I calculated the surface energy, band gap and ionisation energy of 9 films that contain mercury with PBEsol. The program used was SIESTA. The results are collected in the table.

```
crystal           crystal structure    film  surface energy (J/m²)  band gap (eV)  ionisation energy (eV)
HgS(110)                zinc blende  22.9 Å                    0.3           0.27                   5.391
HgTe(110)               zinc blende  11.6 Å                    0.3           0.77                   4.820
Hg5Te3Se2(11-20)                R3m   6.8 Å                    0.3           1.05                   5.114
CdHg4S5(11-20)                  R3m   8.3 Å                    0.4           1.16                   5.474
CdHgTeS(11-20)                 P3m1   8.7 Å                    0.2           1.24                   5.545
CdHgS2(11-20)                   R3m   8.3 Å                    0.4           1.37                   5.713
HgZnTe2(11-20)                 P3m1   9.0 Å                    0.3           1.66                   5.240
MgZn2HgS4(11-20)               P3m1   7.8 Å                    0.5           2.27                   5.963
Mg2ZnHgSe4(010)                  Cm   4.2 Å                    0.4           2.65                   6.018
```

The table spans values of the ionisation energy from 4.820 eV to 6.018 eV. The top value is found for Mg2ZnHgSe4(010). The bottom value is found for HgTe(110). In most cases, a larger band gap goes with a higher ionisation energy. The trend does not hold for Hg5Te3Se2(11-20) and HgS(110). Hg5Te3Se2(11-20) has a band gap of 1.05 eV, while HgS(110) has 0.27 eV. However, Hg5Te3Se2(11-20) has an ionisation energy of 5.114 eV, which is lower than the 5.391 eV of HgS(110). HgZnTe2(11-20) and CdHg4S5(11-20) are another exception. HgZnTe2(11-20) has the larger band gap, with 1.66 eV against 1.16 eV. Still, its ionisation energy of 5.240 eV is lower than the 5.474 eV of CdHg4S5(11-20). Of the crystals in the table, 4 contain tellurium. Their mean ionisation energy is 5.180 eV. The mean ionisation energy of all others is 5.712 eV.